Listed below are 10 crystals of two elements with their product of resistivity and mean free path, Drude plasma energy, formation energy and volume per atom. All values were calculated with PBE in VASP.

```
crystal,structure,resistivity × mean free path (×10⁻¹⁶ Ω m²),Drude plasma energy (eV),formation energy (eV/atom),volume per atom (Å³)
TiAs,NiAs type,13.53,3.31,-0.9111,17.793
CaGa,Cmcm,17.83,4.07,-0.4686,26.217
BeNi,CsCl type,6.78,6.44,-0.4660,8.906
Al2Cu,I4/mcm,7.43,8.87,-0.1626,14.927
AlCo3,P-3m1,7.36,5.19,-0.0572,11.591
W3Mo,P2/m,7.97,7.47,0.0003,16.078
NaGe,Fd-3m,17.04,4.59,0.0406,22.095
ZrBe5,R32,17.83,3.63,0.3459,11.690
AgW4,I4/mmm,11.59,3.85,0.4612,16.545
InW3,Fm-3m,10.75,4.54,0.5972,17.154
```

The volume per atom ranges from 8.906 Å³ for BeNi to 26.217 Å³ for CaGa. Where the product of resistivity and mean free path is larger, the volume per atom is mostly larger too. This does not hold for ZrBe5 and InW3. The product of resistivity and mean free path of ZrBe5 is larger (17.83 ×10⁻¹⁶ Ω m² against 10.75 ×10⁻¹⁶ Ω m²), but its volume per atom is smaller, at 11.690 Å³ against 17.154 Å³.

PBE usually gives volumes slightly larger than measured, and so densities that are slightly too low.